**Films with (001) faces that contain molybdenum: surface energy and mean nearest-neighbour distance**

The table lists surface energy and mean nearest-neighbour distance for 8 films with (001) faces that contain molybdenum. All values were calculated with PET-OMAD-S in UPET 0.3.1.

```
crystal	crystal structure	film	surface energy (J/m²)	mean nearest-neighbour distance (Å)
WMo2(001)	Cmcm	4.4 Å	3.0	2.576
HfMoSi(001)	Pnma	12.2 Å	2.6	2.563
WMo2Si6(001)	C222	6.6 Å	2.0	2.525
MoGe(001)	P2_13	9.9 Å	2.0	2.510
Mo2C(001)	Pbcn	5.2 Å	3.2	2.036
MoO2(001)	P4_2/mnm	4.0 Å	1.7	1.931
MoPbO4(001)	I4_1/a	6.2 Å	0.2	1.893
CaMoO4(001)	I4_1/a	8.3 Å	0.5	1.873
```

Mo2C(001) has the highest surface energy, at 3.2 J/m². MoPbO4(001) has the lowest, at 0.2 J/m². Sort the crystals by mean nearest-neighbour distance. The surface energy then mostly rises along the list. So a larger mean nearest-neighbour distance tends to go with a higher surface energy. Compare HfMoSi(001) with Mo2C(001). HfMoSi(001) has the larger mean nearest-neighbour distance: 2.563 Å against 2.036 Å. Its surface energy is lower, though: 2.6 J/m² against 3.2 J/m². Group the crystals. 3 of them contain oxygen, with a mean surface energy of 0.8 J/m². The others give a mean of 2.6 J/m².